Calculated work function and mean nearest-neighbour distance for single layers

Here you will find calculated values of the work function and mean nearest-neighbour distance for 9 single layers. The calculations were done with PBE in VASP.

```
crystal,work function (eV),mean nearest-neighbour distance (Å)
FeCl2,5.50,2.469
FeS,4.83,2.170
HfGe3Se6S2,5.81,2.561
ZrSnSe3S,5.92,2.595
Y2C2IBr,4.44,2.221
NiPS3,5.27,2.134
ReWSn2S8,5.66,2.441
ZrHf2SnSe8,5.76,2.697
TaBiSe2S2,5.62,2.587
```

Of all crystals in the table, ZrSnSe3S has the largest work function (5.92 eV) and Y2C2IBr the smallest (4.44 eV). Looking at the work function and the mean nearest-neighbour distance side by side, the two tend to rise together. Not every pair follows the trend. NiPS3, whose work function is larger than that of Y2C2IBr (5.27 eV versus 4.44 eV), has a mean nearest-neighbour distance of 2.134 Å, which is smaller than the 2.221 Å found for Y2C2IBr.